Here you'll find 13 crystals that contain indium. For each, the elastic constant C11, static permittivity and Debye temperature were calculated with PBE in Quantum ESPRESSO.

| crystal | C11 (GPa) | static relative permittivity | elastic Debye temperature (K) |
|---|---|---|---|
| InB3N4 (P-43m) | 438 | 14 | 857.9 |
| Sc2InN3 (P-3m1) | 375 | 52 | 646.8 |
| AlInO3 (R3c) | 352 | 14 | 600.1 |
| ScGaInN3 (P3m1) | 344 | 57 | 550.0 |
| YScInN3 (P3m1) | 328 | 52 | 552.9 |
| AlGaIn2O6 (P-6m2) | 270 | 12 | 534.3 |
| GaInO3 (P6_3/mmc) | 258 | 13 | 489.5 |
| ScInO3 (P6_3/mmc) | 248 | 17 | 476.1 |
| ScAl2InN4 (I-4) | 223 | 11 | 574.5 |
| ScInN2 (P3m1) | 212 | 13 | 413.6 |
| YAl2InN4 (P-42m) | 190 | 11 | 480.6 |
| AlInP2 (P-4m2) | 132 | 12 | 376.6 |
| CaLiInF6 (P-31c) | 87 | 7 | 367.6 |

At 57, the static permittivity of ScGaInN3 is the highest static permittivity here. The lowest static permittivity is that of CaLiInF6, at 7. There is a general tendency here: the static permittivity is mostly higher where the elastic constant C11 is higher. InB3N4 and ScGaInN3 go against the trend. With 438 GPa against 344 GPa, InB3N4 has the higher elastic constant C11, yet its static permittivity of 14 is lower than the 57 of ScGaInN3.